Computed values for films with (100) faces: work function and surface energy

The table below lists the calculated work function and surface energy of 14 films with (100) faces, obtained with PBEsol in the unnamed code.

```
crystal          crystal structure    film  work function (eV)  surface energy (J/m²)
BaPtSi3(100)                  I4mm   8.8 Å               3.712                    1.0
Nb8Sn(100)                  I4/mmm   9.8 Å               3.941                    2.7
Hf2TiN3(100)                P2_1/m  16.2 Å               4.001                    2.9
ThOsSi3(100)                  I4mm  10.5 Å               4.164                    1.7
Ta6Nb(100)                    C2/m  10.3 Å               4.184                    2.8
YPd2Ge2(100)                I4/mmm   6.3 Å               4.272                    1.5
Gd2CuO4(100)                I4/mmm   5.8 Å               4.348                    1.3
ThPt2B2C(100)               I4/mmm   7.6 Å               4.518                    2.3
Li2InSbSe4(100)              I-4m2  13.9 Å               4.843                    0.3
Al4CoNiRu2(100)             I4/mmm  10.4 Å               4.874                    2.3
Fe3Ni2Pt(100)                 Pmma   5.5 Å               4.942                    2.7
RuB2(100)                     Pmmn  10.0 Å               5.085                    2.9
Ca2CuCl2O2(100)             I4/mmm   7.6 Å               5.112                    0.8
Ni2PtRu3(100)                 Pmma   7.4 Å               5.202                    2.8
```

With a work function of 4.164 eV for ThOsSi3(100) and 4.184 eV for Ta6Nb(100), the two are almost alike in this respect, but their surface energy is quite different: 1.7 J/m² against 2.8 J/m². For these crystals, the work function and the surface energy appear to vary independently of each other. On average, the surface energy comes to 2.7 J/m² for the 3 crystals that contain ruthenium and to 1.8 J/m² for the others.